## The net spin moment per atom and band gap on the k-point mesh of crystals of four elements

For 9 crystals of four elements, the table gives the net spin moment per atom and band gap on the k-point mesh as PBE+U calculations in VASP yield them. Gaps under 0.1 eV are given as zero. The mean atomic mass in the table follows from the formula and not from the calculations.

```
crystal	mean atomic mass (u)	net moment per atom (μB)	gap on the k-point mesh (eV)
Mn2SbPO6 (Cmcm)	35.86	0.00	2.68
Cs2FeCoF6 (P-3m1)	49.46	0.70	2.67
VCd2BiO6 (Cmc2_1)	58.07	0.00	2.31
LaVSO6 (C2/c)	35.32	0.22	1.90
CaCo3Ge4O12 (C2)	34.97	0.45	1.85
K2MnSi3O9 (R3)	24.09	0.20	1.82
NaMnTl2F6 (I4/mmm)	60.07	0.00	1.76
Gd3CuSiS7 (P6_3)	65.65	1.75	1.55
V2In2Bi2O9 (Pbam)	59.57	0.00	1.14
```

A mean net spin moment per atom of 0.15 μB characterizes the 6 crystals that contain oxygen, while the remaining crystals average 0.82 μB. Across the table, the mean atomic mass and the net spin moment per atom appear unrelated.